### Surface energy and mean nearest-neighbour distance of films with (10-10) faces

I calculated surface energy and mean nearest-neighbour distance for 9 films with (10-10) faces with r2SCAN, using the unnamed plane-wave code. The results are collected in the table below.

```
crystal,crystal structure,film,surface energy (J/m²),mean nearest-neighbour distance (Å)
SiO2(10-10),P3_121,15.9 Å,2.71,1.588
ZrHfC2(10-10),R-3m,4.7 Å,4.16,2.148
NbC(10-10),NiAs type,8.1 Å,2.60,2.182
Nb2AlC(10-10),P6_3/mmc,5.4 Å,2.72,2.286
ZnHgS2(10-10),P6_3mc,3.4 Å,0.25,2.296
CdS(10-10),wurtzite,14.6 Å,0.42,2.499
CoCuSn2(10-10),P-3m1,13.8 Å,1.16,2.523
Zn2Al7(10-10),P-31m,12.7 Å,1.00,2.742
LiAg3(10-10),P6_3/mmc,9.8 Å,0.90,2.782
```

As a rule, the mean nearest-neighbour distance is smaller where the surface energy is higher, though not in every case. An exception is Zn2Al7(10-10): its surface energy (1.00 J/m²) is higher than that of ZnHgS2(10-10) (0.25 J/m²), yet its mean nearest-neighbour distance (2.742 Å) is larger than that of ZnHgS2(10-10) (2.296 Å).

The surface energy hardly separates SiO2(10-10) from Nb2AlC(10-10) (2.71 J/m² against 2.72 J/m²). The mean nearest-neighbour distance, however, does: 1.588 Å for SiO2(10-10), 2.286 Å for Nb2AlC(10-10). The largest mean nearest-neighbour distance in the table belongs to LiAg3(10-10) (2.782 Å), the smallest to SiO2(10-10) (1.588 Å).